Computed minimum direct gap and lattice parameter a of crystals of space group R-3 that contain fluorine

We report the minimum direct gap and lattice parameter a of 6 crystals of space group R-3 that contain fluorine. All values were obtained from PBE calculations performed with GPAW.

| crystal | minimum direct gap (eV) | a (Å) |
|---|---|---|
| BaTiF6 | 4.92 | 6.17 |
| RbBiF6 | 3.02 | 8.01 |
| LiNbF6 | 5.40 | 5.61 |
| KAsF6 | 4.83 | 7.62 |
| CsAsF6 | 5.07 | 8.02 |
| BaPtF6 | 2.66 | 5.65 |

Of all entries, CsAsF6 shows the largest lattice parameter a, 8.02 Å, whereas the lattice parameter a of LiNbF6, 5.61 Å, is the smallest. The minimum direct gap and the lattice parameter a do not appear to be correlated in any systematic way for these crystals. The minimum direct gap of BaTiF6 (4.92 eV) is close to that of KAsF6 (4.83 eV), whereas their lattice parameter a values, 6.17 Å and 7.62 Å, are distinctly different.